### Calculated net spin moment per atom and density of states near the Fermi level of films that contain nickel

The table below lists the net spin moment per atom and density of states near the Fermi level of 10 films that contain nickel, all calculated with LDA in VASP 6.6.1.

| crystal | crystal structure | film | net moment per atom (μB) | DOS within 0.2 eV of the Fermi level (states/eV per atom) |
|---|---|---|---|---|
| Li3AlCoNiO6(010) | – | 8 Å, Ni at the surface | 0.1 | 0.3 |
| Mg3Ni2O5(110) | – | 8 Å, Ni at the surface | 0.1 | 0.4 |
| FeNiB2(010) | Amm2 | 5.6 Å | 0.2 | 0.6 |
| NiPd(11-20) | R-3m | 6.6 Å | 0.5 | 1.6 |
| Fe2CoNiB2(110) | Fmm2 | 5.3 Å | 0.8 | 0.9 |
| FeNi2Cu(001) | – | 8 Å, Fe at the surface | 0.9 | 1.0 |
| Fe2CoNi2Rh(100) | – | 12 Å, Rh at the surface | 1.0 | 1.5 |
| Fe2CoNi2Pt(100) | – | 12 Å, Pt at the surface | 1.1 | 1.3 |
| FeNi2Pt(110) | Pmmm | 4.1 Å | 1.1 | 1.1 |
| Fe2CoNi(110) | P4/mmm | 3.4 Å | 1.9 | 1.4 |

The density of states near the Fermi level ranges from 0.3 states/eV per atom for Li3AlCoNiO6(010) up to 1.6 states/eV per atom for NiPd(11-20). If we compare two crystals, the one with the larger net spin moment per atom will in most cases also have the higher density of states near the Fermi level. One exception: FeNi2Pt(110) has a larger net spin moment per atom than NiPd(11-20) (1.1 μB against 0.5 μB), while its density of states near the Fermi level is lower (1.1 states/eV per atom against 1.6 states/eV per atom).